Below you'll find the minimum direct gap and lattice parameter a of 10 crystals of space group R-3c that contain oxygen. Everything was calculated in VASP at the MS2 level. The mean atomic mass follows directly from the chemical formula, so no calculation was needed for it.

| crystal | mean atomic mass (u) | minimum direct gap (eV) | a (Å) |
|---|---|---|---|
| Al2O3 | 20.4 | 6.75 | 4.7580 |
| Sc2O3 | 27.6 | 4.75 | 5.3646 |
| YAlO3 | 32.8 | 5.51 | 5.2536 |
| Ga2O3 | 37.5 | 3.28 | 4.9841 |
| Y2O3 | 45.2 | 4.84 | 5.7728 |
| LaScO3 | 46.4 | 4.55 | 5.7668 |
| LaCoO3 | 49.2 | 1.08 | 5.4136 |
| LaYO3 | 55.2 | 4.73 | 6.0338 |
| In2O3 | 55.5 | 1.40 | 5.5155 |
| LaLuO3 | 72.4 | 4.18 | 5.9418 |

Of all the crystals listed, Al2O3 comes out with the largest minimum direct gap, 6.75 eV, while LaCoO3 has the smallest, 1.08 eV. Minimum direct gap and mean atomic mass mostly pull in opposite directions in this table. It doesn't hold for LaYO3 compared with Ga2O3. Its minimum direct gap is larger (4.73 eV against 3.28 eV), yet its mean atomic mass, at 55.2 u, is higher than that of Ga2O3, at 37.5 u. Sc2O3 and LaYO3 have nearly the same minimum direct gap, 4.75 eV and 4.73 eV, but their mean atomic mass differs clearly: 27.6 u against 55.2 u.